### Mean nearest-neighbour distance and surface energy of films that contain zirconium, calculated values

This entry collects the mean nearest-neighbour distance and surface energy of 13 films that contain zirconium. The values are results of PET-OMat-S calculations performed with UPET.

| crystal | crystal structure | film | mean nearest-neighbour distance (Å) | surface energy (J/m²) |
|---|---|---|---|---|
| ZrMoCN(11-20) | P3m1 | 6.0 Å | 2.071 | 2.230 |
| ZrTi2N3(100) | C2/m | 13.0 Å | 2.115 | 0.917 |
| Zr3Ti3SiGe2(10-10) | P-62m | 12.1 Å | 2.668 | 1.929 |
| ZrSiC2(11-20) | R3m | 8.2 Å | 1.945 | 1.111 |
| ZrIr3(111) | Cu3Au type | 9.2 Å | 2.746 | 2.122 |
| Zr2TiN3(110) | I4/mmm | 9.0 Å | 2.144 | 1.095 |
| ZrHfC2(10-10) | R-3m | 5.7 Å | 2.133 | 3.399 |
| ZrAg(100) | P4/nmm | 5.2 Å | 2.925 | 1.517 |
| ZrTe(100) | Pnma | 11.1 Å | 2.912 | 1.223 |
| ZrGe(001) | rock salt | 16.2 Å | 2.707 | 0.887 |
| ZrTiC2(11-20) | R-3m | 6.4 Å | 2.072 | 2.953 |
| ZrN(110) | rock salt | 9.8 Å | 2.210 | 2.252 |
| ZrFe6Ge4(0001) | R-3m | 13.1 Å | 2.515 | 1.332 |

The values of the surface energy and those of the mean nearest-neighbour distance vary independently of one another, as far as this table shows. The highest surface energy in the table belongs to ZrHfC2(10-10) (3.399 J/m²). The lowest is that of ZrGe(001) (0.887 J/m²).